### Crystals that contain arsenic compared by density and formation energy

We calculate the density and formation energy of 18 crystals that contain arsenic with PBE+D3 in GPAW 26.7.0 and collect the values in the table below.

```
crystal	density (g/cm³)	formation energy (eV/atom)
AlInBiAs (P3m1)	5.839	-0.052
GaInSbAs (P3m1)	5.454	-0.207
GaIn2As3 (I-4m2)	5.394	-0.274
GaInAs2 (Cm)	5.340	-0.293
GaInAs2 (P-4m2)	5.333	-0.288
GaInAs2 (R3m)	5.323	-0.280
Ga3InAs4 (P-43m)	5.225	-0.317
Ga4SbAs3 (Amm2)	5.203	-0.285
AlIn2As3 (P3m1)	4.976	-0.305
AsI3 (R-3)	4.958	-0.501
Ga3As2P (Imm2)	4.778	-0.378
AlGa2In2As3P2 (Cm)	4.685	-0.350
AlGa2As3 (P3m1)	4.629	-0.395
Al2GaAs3 (I-4m2)	4.142	-0.438
MgZnAsI (P3m1)	4.084	-0.466
Al2SbAs (P3m1)	3.962	-0.278
Al3SbAs2 (P3m1)	3.870	-0.340
SiAs2O7 (P6_3/m)	3.627	-1.493
```

The density ranges from 3.627 g/cm³ for SiAs2O7 to 5.839 g/cm³ for AlInBiAs. A higher formation energy tends to go with a higher density. Al2SbAs breaks the pattern relative to Ga3InAs4. Its formation energy is higher (−0.278 eV/atom against −0.317 eV/atom), and still its density is lower (3.962 g/cm³ against 5.225 g/cm³).